**Calculated density of states near the Fermi level and density of crystals of space group R3m**

The table below lists the density of states near the Fermi level and density of 14 crystals of space group R3m, all of which were calculated with PW91 in SIESTA 5.4.2.

| crystal | DOS within 0.2 eV of the Fermi level (states/eV per atom) | density (g/cm³) |
|---|---|---|
| Hg2AsI | 0.04 | 7.48 |
| Si2Sn2Pb | 0.12 | 5.31 |
| B2SbN | 0.19 | 5.22 |
| Zr2Hf3C2N3 | 0.24 | 10.57 |
| BaHfPCl | 0.29 | 6.23 |
| Ti4AlCN4 | 0.32 | 4.94 |
| TiTaCN | 0.34 | 10.01 |
| TiNbCN | 0.36 | 6.55 |
| In2B3Sb4P | 0.36 | 5.68 |
| GaCuO2 | 0.38 | 5.46 |
| BaZrPCl | 0.39 | 4.75 |
| TiVCN | 0.43 | 5.50 |
| Al2NiAg | 0.49 | 6.09 |
| TiAlWC | 0.61 | 8.12 |

Of all the crystals in the table, TiAlWC has the highest density of states near the Fermi level at 0.61 states/eV per atom, while Hg2AsI has the lowest density of states near the Fermi level at 0.04 states/eV per atom. Knowing the density of a crystal in this table does not give a clear indication of its density of states near the Fermi level.

A mean density of states near the Fermi level of 0.47 states/eV per atom is found for the 3 crystals that contain aluminium, against 0.29 states/eV per atom for all the others. In the series TiVCN 0.43 states/eV per atom, TiNbCN 0.36 states/eV per atom, TiTaCN 0.34 states/eV per atom, only one element changes as it moves down a group of the periodic table, and the density of states near the Fermi level falls at each step.